For 8 point defects in crystals that contain vanadium, the density of states near the Fermi level and maximum atomic spin moment were calculated with r2SCAN in the unnamed code. The values are collected in the following table. The structures were taken from an earlier relaxation with PBE.

| crystal | crystal structure | defect | DOS within 0.4 eV of the Fermi level (states/eV per atom) | max. spin moment of an atom (μB) |
|---|---|---|---|---|
| TiV3O8 | Cmmm | Cl-doped, cell of 24 atoms | 0.2 | 1.0 |
| NbVN2 | Pmm2 | N vacancy (next to 2 Nb and 4 V), cell of 31 atoms | 0.2 | 0.3 |
| V2Si3C5 | P3m1 | Sb-doped, cell of 40 atoms | 0.3 | 0.3 |
| TiVZn6 | P4/mmm | V-on-Zn antisite (next to 4 Ti and 8 Zn), cell of 32 atoms | 0.5 | 1.6 |
| Ca3VAs2C | P-6m2 | As vacancy, cell of 27 atoms | 0.5 | 1.8 |
| V2O3 | R-3c | O vacancy, cell of 39 atoms | 0.6 | 1.4 |
| VPt3 | Cu3Au type | Ta-doped, cell of 32 atoms | 0.8 | 1.8 |
| ScTa2V | Pmm2 | Nb-doped, cell of 32 atoms | 1.1 | 2.1 |

In general, a higher density of states near the Fermi level goes with a larger maximum atomic spin moment, although the trend is not strict. The trend does not hold for Sb-doped V2Si3C5 and Cl-doped TiV3O8. Although the density of states near the Fermi level of Sb-doped V2Si3C5 is higher, at 0.3 states/eV per atom compared with 0.2 states/eV per atom, its maximum atomic spin moment is smaller: 0.3 μB against 1.0 μB.